Calculated with PBEsol in CP2K, the gap between filled and empty levels and maximum atomic spin moment of 8 point defects in crystals that contain oxygen are collected in the table below. All geometries come from an earlier relaxation with r2SCAN.

| crystal | crystal structure | defect | gap between filled and empty levels (eV) | max. spin moment of an atom (μB) |
|---|---|---|---|---|
| TiO2 | I4_1/amd | Rh-doped, cell of 30 atoms | 0.000 | 0.60 |
| HfO2 | P2_1/c | 12.5% Cd | 0.000 | 0.45 |
| SiGe3O8 | C2 | Ge vacancy (site 2 of 2), cell of 23 atoms | 1.283 | 0.98 |
| YNbO4 | C2/c | 6.25% N | 0.537 | 0.76 |
| GaCuO2 | R-3m | Ga vacancy, cell of 27 atoms | 0.000 | 0.32 |
| SrRu2O6 | P-31m | Ir-doped, cell of 27 atoms | 0.000 | 0.22 |
| La2TaNbO8 | P2 | La vacancy (site 2 of 2), cell of 23 atoms | 0.555 | 0.60 |
| CaGe2O5 | Pbam | B-doped, cell of 32 atoms | 0.659 | 0.48 |

By and large, gap between filled and empty levels increases along with maximum atomic spin moment across these crystals. Against the tendency, YNbO4 with 6.25% N shows a larger maximum atomic spin moment than B-doped CaGe2O5 (0.76 μB vs. 0.48 μB), while its gap between filled and empty levels is smaller (0.537 eV vs. 0.659 eV).